# Results for point defects in crystals that contain gallium: defect formation energy and outward shift of the neighbours

Here we report calculated defect formation energy and outward shift of the neighbours for 17 point defects in crystals that contain gallium. All values come from PET-OMat-S calculations run in UPET.

| crystal | crystal structure | defect | defect formation energy (eV) | mean outward shift of neighbours (Å) |
|---|---|---|---|---|
| AlGaO3 | R3c | Al-on-Ga antisite, cell of 40 atoms | −2.950 | −0.1 |
| Na2LiGaAs2 | Cmce | Li-on-Na antisite (site 2 of 2), cell of 24 atoms | 0.050 | 0.0 |
| AlGaAg2Te4 | I-4 | Ag vacancy (site 2 of 2), cell of 31 atoms | 0.412 | −0.2 |
| AlGaIn2Sb4 | P-4m2 | Sb-on-Ga antisite, cell of 32 atoms | 1.229 | 0.2 |
| GaIn4Sb5 | I-4 | In-on-Sb antisite (next to 4 In), cell of 30 atoms | 1.253 | 0.0 |
| Al2Ga2SbAs3 | R3m | Al vacancy (next to 1 As and 3 Sb), cell of 31 atoms | 1.856 | −0.3 |
| AlGa2As3 | P3m1 | Al-on-As antisite (site 5 of 6), cell of 36 atoms | 2.230 | 0.0 |
| GaP | wurtzite | P vacancy, cell of 35 atoms | 2.306 | −0.1 |
| AlGa2InAs4 | P-4m2 | In vacancy, cell of 63 atoms | 2.308 | −0.4 |
| AlGaInP3 | P3m1 | P-on-Al antisite, cell of 24 atoms | 2.638 | 0.0 |
| Ga4P3N | P-4m2 | P vacancy (site 1 of 2), cell of 31 atoms | 2.740 | −0.1 |
| Ga2TeSe | – | Se vacancy, sheet, cell of 35 atoms | 2.894 | −0.1 |
| AlGa3O6 | R3 | Ga-on-Al antisite, cell of 40 atoms | 3.033 | 0.1 |
| Ga2AsP | C2 | P vacancy (site 1 of 3), cell of 35 atoms | 3.120 | −0.1 |
| Al3GaAsP3 | Cm | Al vacancy (next to 2 As and 2 P), −1% biaxial strain in the (001) plane, cell of 31 atoms | 4.041 | −0.3 |
| AlGa3AsP3 | R3m | Al vacancy, cell of 31 atoms | 4.209 | −0.1 |
| GaPbBO4 | Pnma | Ga vacancy, cell of 27 atoms | 8.979 | 0.1 |

The defect formation energy and the outward shift of the neighbours do not appear to be related in any systematic way here. Although their defect formation energy is nearly identical, 2.306 eV for the P vacancy in GaP and 2.308 eV for the In vacancy in AlGa2InAs4, the two differ clearly in outward shift of the neighbours, with −0.1 Å and −0.4 Å.

The defects considered here are neutral. Their energies are given for atoms exchanged with the pure elements.